# Calculated electron affinity, minimum direct gap and surface energy for films with (010) faces

For 11 films with (010) faces, the electron affinity, minimum direct gap and surface energy were calculated with PBEsol using GPAW, and the table gives the results.

| crystal | crystal structure | film | electron affinity (eV) | minimum direct gap (eV) | surface energy (J/m²) |
|---|---|---|---|---|---|
| CsHClF(010) | Ima2 | 10.3 Å | 1.6 | 5.0 | 0.122 |
| Cd2SnO4(010) | Pbam | 5.0 Å | 4.8 | 0.9 | 0.932 |
| Zn2NCl(010) | Pna2_1 | 7.3 Å | 4.0 | 2.4 | 0.772 |
| TaNO(010) | P2_1/c | 10.1 Å | 2.5 | 0.7 | 3.325 |
| Ga4SbAs3(010) | Cm | 8.2 Å | 3.9 | 1.3 | 0.524 |
| ZrTiS4(010) | P2_1/m | 5.5 Å | 5.6 | 0.5 | 0.870 |
| GeSe2(010) | Fdd2 | 21.6 Å | 4.5 | 1.4 | 0.278 |
| ZnSiN2(010) | Pna2_1 | 15.6 Å | 3.5 | 2.9 | 2.183 |
| SiGeO4(010) | P2_1/c | 6.5 Å | 5.5 | 3.1 | 1.161 |
| TaAlO4(010) | C2/c | 10.0 Å | 3.9 | 3.2 | 1.837 |
| Mg3ZnO4(010) | C2/m | 6.0 Å | 3.3 | 1.5 | 2.052 |

TaNO(010) has the highest surface energy, 3.325 J/m², while CsHClF(010) has the lowest, 0.122 J/m². The electron affinity does not follow the surface energy in any clear way here. Of the crystals listed, 3 contain nitrogen. Their mean surface energy is 2.093 J/m², while that of the others is 0.972 J/m².